**Crystals that contain tantalum: bulk modulus, Young's modulus and density**

We calculated the bulk modulus, Young's modulus and density of 9 crystals that contain tantalum with PET-OMat-S in UPET 0.3.1, and the results are listed below.

```
crystal       structure  bulk modulus (GPa)  Young's modulus (GPa)  density (g/cm³)
Ta3AlNi8            R3m               212.2                  224.5           11.390
Ta2Mo8Si3Ge3         C2               210.4                  261.4            9.780
TiTaMo2          P4/mmm               187.8                   60.7           10.672
TiTaNbC3          P-3m1               278.7                  438.9            9.022
Ta2W2Mo3           C2/m               247.3                  253.9           14.627
Ta2CoRu          P4/mmm               224.4                  123.0           14.175
Zr3TaN4            R-3m               258.2                  313.8            9.017
TaNb5W6              Cm               227.8                  178.7           14.137
TiTaSi2            Pmm2               123.3                  126.4            7.672
```

A higher Young's modulus mostly goes with a higher bulk modulus here, although the trend is not strict. Ta2Mo8Si3Ge3 goes against this: its Young's modulus is higher than that of TaNb5W6 (261.4 GPa against 178.7 GPa), yet its bulk modulus is lower (210.4 GPa against 227.8 GPa). The bulk modulus ranges from 123.3 GPa for TiTaSi2 up to 278.7 GPa for TiTaNbC3.